The values in the table are computed ones: the defect formation energy and maximum shift of a host atom of 11 point defects in crystals that contain strontium, from MACE-MPA-0 runs in MACE.

```
crystal,crystal structure,defect,defect formation energy (eV),max. shift of a host atom (Å)
Sr2Cd5Pt5,Amm2,"Sr vacancy, cell of 35 atoms",2.525,0.773
Ba5SrO6,C2/m,"Ba vacancy (site 1 of 3), cell of 23 atoms",5.340,0.288
Sr2TiNbO6,P4/mmm,"Sr vacancy, cell of 29 atoms",2.826,0.148
SrNi2Ge,P6_3/mmc,"Sr vacancy, cell of 31 atoms",2.626,0.100
SrTiO3,cubic perovskite,"Sr-on-Ti antisite, cell of 40 atoms",9.220,0.179
SrCaRu2O6,Amm2,"O vacancy (site 2 of 4), cell of 29 atoms",3.740,0.143
Sr4SnO6,R-3c,"H interstitial, cell of 45 atoms",-0.110,0.238
BaSrBiCl,P4/mmm,"Bi vacancy, cell of 31 atoms",2.255,0.069
SrZnSbF,P4/nmm,"Zn interstitial, cell of 33 atoms",1.828,0.509
Sr2TiSnO6,I4/m,"Sr vacancy, cell of 29 atoms",8.357,0.279
BaSrTi2O6,Pmm2,"O interstitial, cell of 31 atoms",1.469,0.808
```

The O interstitial in BaSrTi2O6 has the largest maximum shift of a host atom in the table, at 0.808 Å, and the Bi vacancy in BaSrBiCl has the smallest maximum shift of a host atom, at 0.069 Å. Taken side by side, the defect formation energy and the maximum shift of a host atom of these crystals scatter without a clear pattern.